This table collects 9 crystals of space group I-4 that contain tellurium. Their effective electron mass and lattice parameter c were calculated with GPAW at the LDA level.

```
crystal     electron mass (mₑ)    c (Å)
ZnGa2Te4                 0.331  11.6461
Li2AlGaTe4               0.459  11.6644
Ga2HgTe4                 0.263  11.6862
Al2HgTe4                 0.268  11.6956
Ga2CdTe4                 0.296  11.6869
In2CdTe4                 0.078  12.2417
AlGaAg2Te4               0.070  12.0260
Al2CdTe4                 0.301  11.6907
ZnAl2Te4                 0.314  11.6567
```

If you sort by effective electron mass, Li2AlGaTe4 comes out on top with 0.459 mₑ, while AlGaAg2Te4 sits at the bottom with 0.070 mₑ. The lattice parameter c mostly runs against the effective electron mass: when the effective electron mass is larger, the lattice parameter c is usually smaller. The trend does not hold for Al2CdTe4 and Ga2HgTe4. Al2CdTe4 has a larger effective electron mass than Ga2HgTe4 (0.301 mₑ and 0.263 mₑ). Its lattice parameter c of 11.6907 Å is still larger than the 11.6862 Å of Ga2HgTe4. Along Al2CdTe4 0.301 mₑ, Ga2CdTe4 0.296 mₑ, In2CdTe4 0.078 mₑ, where one element descends its group, the effective electron mass drops steadily from one member to the next.